The table lists the minimum direct gaps of 11 crystals of two elements, calculated with r2SCAN+D4 in VASP. The crystal structures come from a prior relaxation with PBEsol. We take the mean atomic mass from the formula, not from the calculations.

```
crystal    structure  mean atomic mass (u)  minimum direct gap (eV)
SiO2          P3_221                 20.03                      6.8
SiO2          P3_121                 20.03                      6.8
SiO2           I-42d                 20.03                      6.5
SiO2          P6_222                 20.03                      6.3
Al2O3           C2/m                 20.39                      5.8
RbI        CsCl type                106.18                      4.6
NaBr            Cmcm                 51.45                      4.5
MgO         wurtzite                 20.15                      4.1
CdTe     zinc blende                120.00                      1.3
CuCl        wurtzite                 49.50                      1.1
AuCl        wurtzite                116.21                      0.4
```

Where the mean atomic mass is higher, the minimum direct gap is mostly smaller. The tendency does not hold between RbI and MgO: the mean atomic mass is 106.18 u for RbI and 20.15 u for MgO, but the minimum direct gap is 4.6 eV for RbI and 4.1 eV for MgO, so RbI has the larger minimum direct gap. For the 6 crystals that contain oxygen, the mean minimum direct gap comes to 6.0 eV. The remaining crystals average 2.4 eV.